**Films that contain niobium and their minimum direct gap and electron affinity**

r2SCAN calculations performed in VASP provide the minimum direct gap and electron affinity of the 9 films that contain niobium collected here. Prior to these calculations, all structures were relaxed with PBEsol.

| crystal | crystal structure | film | minimum direct gap (eV) | electron affinity (eV) |
|---|---|---|---|---|
| NbAlO4(100) | C2/m | 17.4 Å | 3.735 | 4.4 |
| NbInO4(001) | P2/c | 5.1 Å | 3.378 | 4.1 |
| LaNbSi2O8(100) | I-4m2 | 6.9 Å | 2.963 | 4.6 |
| Ba2YNbO6(110) | – | 9 Å, O at the surface | 2.755 | 2.7 |
| NbNO(010) | P2_1/c | 7.5 Å | 1.104 | 2.0 |
| NbSiC2(11-20) | P6_3mc | 6.4 Å | 0.747 | 3.6 |
| LiNbO2(11-20) | P6_3/mmc | 7.2 Å | 0.521 | 2.5 |
| Nb2Te3(010) | C2/m | 3.6 Å | 0.339 | 4.5 |
| NbSi2C3(11-20) | P3m1 | 6.3 Å | 0.225 | 4.1 |

The electron affinity shows no systematic dependence on the minimum direct gap for these crystals.